r2SCAN calculations in VASP 6.6.1 gave the mean nearest-neighbour distance and density listed here for 18 crystals that contain mercury. The mean atomic mass needed no calculation beyond the formula.

| crystal | structure | mean atomic mass (u) | mean nearest-neighbour distance (Å) | density (g/cm³) |
|---|---|---|---|---|
| Hg3Sb2 | Pn-3m | 169 | 2.957 | 8.8 |
| Hg5Te4Se | Imm2 | 159 | 2.776 | 7.7 |
| LaZnHg2 | Heusler | 151 | 3.150 | 10.4 |
| Hg4Te2SeS | Cm | 146 | 2.683 | 7.7 |
| ZnHg5Te3Se3 | Cm | 141 | 2.671 | 7.4 |
| CdHgTeSe | P222_1 | 130 | 2.719 | 6.7 |
| Hg2SeS | P-4m2 | 128 | 2.606 | 7.6 |
| Cd2Hg5Se7 | R3m | 127 | 2.672 | 7.2 |
| ZnHg2Te2S | P3m1 | 126 | 2.591 | 7.0 |
| Cu2HgSnTe4 | Fmm2 | 120 | 2.644 | 6.6 |
| HgS | R3m | 116 | 2.569 | 7.4 |
| AgHgO | half-Heusler | 108 | 2.531 | 10.8 |
| Zn3HgTe2Se2 | Cm | 101 | 2.563 | 6.2 |
| MgHgSe2 | R3m | 96 | 2.603 | 5.7 |
| Ga2HgS4 | I-42m | 67 | 2.335 | 4.9 |
| Zn3HgS4 | P-43m | 66 | 2.370 | 5.2 |
| CsHgAs3O6 | R3 | 59 | 1.905 | 4.9 |
| Al5Hg | P-6m2 | 56 | 2.847 | 5.3 |

- A tendency showed between density and mean atomic mass: the two mostly rose together.
- The comparison of AgHgO with ZnHg5Te3Se3 ran the other way. With 10.8 g/cm³ against 7.4 g/cm³, AgHgO had the higher density, yet its mean atomic mass of 108 u was lower than the 141 u of ZnHg5Te3Se3.
- Although the atoms of ZnHg5Te3Se3 were heavier on average than those of AgHgO, ZnHg5Te3Se3 was the less dense of the two, because its atoms took up more room (31.37 Å³ per atom against 16.64 Å³). Since density is the mean atomic mass divided by the volume per atom, this accounts for the difference.
- Likewise, HgS had a higher density than CdHgTeSe (7.4 g/cm³ against 6.7 g/cm³), while the mean atomic mass of HgS (116 u) was lower than that of CdHgTeSe (130 u).
- The lower density of CdHgTeSe compared with HgS, despite its heavier atoms, came from the volume per atom: 32.26 Å³ for CdHgTeSe against 26.17 Å³ for HgS. Density is mean atomic mass over volume per atom, so the extra volume outweighed the heavier atoms.